This table lists the effective hole mass and band gap of 9 crystals that contain hafnium, calculated with PBE in CP2K. Structural relaxation was carried out separately, with r2SCAN, before the properties were computed. Mean atomic masses are included for reference. They follow from the formula of each crystal.

| crystal | structure | hole mass (mₑ) | band gap (eV) | mean atomic mass (u) |
|---|---|---|---|---|
| ZrHfAl4O10 | Amm2 | 1.1 | 4.9 | 33.6 |
| HfTi3O8 | P2 | 2.3 | 2.7 | 37.5 |
| Zr2Hf4SiGeO16 | P-4m2 | 3.2 | 3.9 | 52.2 |
| HfSiS4 | I4_1/amd | 1.0 | 1.5 | 55.8 |
| HfSiC2 | P6_3mc | 0.4 | 1.1 | 57.6 |
| Hf2TaAlO8 | I-4 | 2.0 | 3.5 | 57.7 |
| NaLaHf2O6 | Imm2 | 1.9 | 4.1 | 61.5 |
| Zr3HfSe8 | P1 | 0.3 | 0.4 | 90.3 |
| Zr3HfSe8 | Amm2 | 0.3 | 0.4 | 90.3 |

The mean effective hole mass is 2.1 mₑ for the 5 crystals that contain oxygen and 0.5 mₑ for the rest of the table. Crystals with a larger effective hole mass tend to have a larger band gap as well, although the relation is not strict. HfTi3O8 and ZrHfAl4O10 run against the tendency: with an effective hole mass of 2.3 mₑ against 1.1 mₑ, HfTi3O8 has the larger effective hole mass, whereas its band gap, 2.7 eV against 4.9 eV, is smaller.